Computed basal-plane Drude plasma energy and density for a set of crystals that contain aluminium

Calculated values (r2SCAN, the unnamed code) of the basal-plane Drude plasma energy and density are tabulated for 6 crystals that contain aluminium.

```json
[
  {"crystal": "VAlC2 (R-3m)", "basal-plane Drude plasma energy (eV)": 4.8, "density (g/cm³)": 4.6},
  {"crystal": "TiAl2Ag (P3m1)", "basal-plane Drude plasma energy (eV)": 3.8, "density (g/cm³)": 5.3},
  {"crystal": "AlCo2Si2 (P-3m1)", "basal-plane Drude plasma energy (eV)": 4.8, "density (g/cm³)": 5.5},
  {"crystal": "Al3CuIr (P3m1)", "basal-plane Drude plasma energy (eV)": 5.7, "density (g/cm³)": 7.3},
  {"crystal": "Al3NiCuIr (P4mm)", "basal-plane Drude plasma energy (eV)": 5.1, "density (g/cm³)": 8.6},
  {"crystal": "Ta2AlRu (I4/mmm)", "basal-plane Drude plasma energy (eV)": 5.7, "density (g/cm³)": 12.7}
]
```

A tendency is seen for the density to be higher in crystals whose basal-plane Drude plasma energy is higher. Against the tendency, the density of VAlC2 is lower than that of TiAl2Ag (4.6 g/cm³ against 5.3 g/cm³), although VAlC2 has the higher basal-plane Drude plasma energy (4.8 eV against 3.8 eV).